# Status of the volume per atom, estimated Vickers hardness, bulk modulus and transverse speed of sound calculations for crystals of 5 elements

The table below lists the volume per atom, estimated Vickers hardness, bulk modulus and transverse speed of sound I have calculated so far for 14 crystals of 5 elements, using GFN1-xTB in tblite.

```
crystal              volume per atom (Å³)  estimated Vickers hardness (GPa)  bulk modulus (GPa)  transverse speed of sound (km/s)
Al4GaIn3As2P6 (Cm)                   23.2                               4.1               68.37                              2.67
AlGa3In2AsP5 (P1)                    23.3                               5.0               70.17                              2.82
Al4GaInAs4P2 (Pmm2)                  22.4                               4.2               64.97                              2.61
Al3Ga2InAs4P2 (P1)                   22.7                               3.6               54.34                              2.38
Al4Ga4As5PN2 (Cm)                    19.5                               5.2               64.06                              2.81
AlGa2InAsP3 (Pm)                     23.0                               4.8               68.61                              2.80
AlGa3SbAs2P (Cm)                     24.1                               4.1               60.96                              2.41
Al2Ga2SbAs2P (Ama2)                  23.5                               3.9               64.16                              2.42
Al4GaInAs2P4 (C2)                    22.4                               4.4               68.40                              2.89
Al2Ga3InAs5P (Cm)                    23.2                               4.0               57.04                              2.38
AlGa3InAsP4 (Cm)                     22.8                               5.3               69.28                              2.97
AlGa3InAs3P2 (Cm)                    23.2                               4.6               64.72                              2.60
Al3Ga2InAs5P (Cm)                    22.8                               4.0               64.06                              2.42
AlGa4InAs3P3 (P1)                    23.1                               4.8               65.94                              2.67
```

I see a general tendency for a higher transverse speed of sound to go with a higher bulk modulus. I note an exception in Al4Ga4As5PN2 compared with Al4GaInAs4P2: its transverse speed of sound is higher (2.81 km/s versus 2.61 km/s), while its bulk modulus is lower (64.06 GPa versus 64.97 GPa).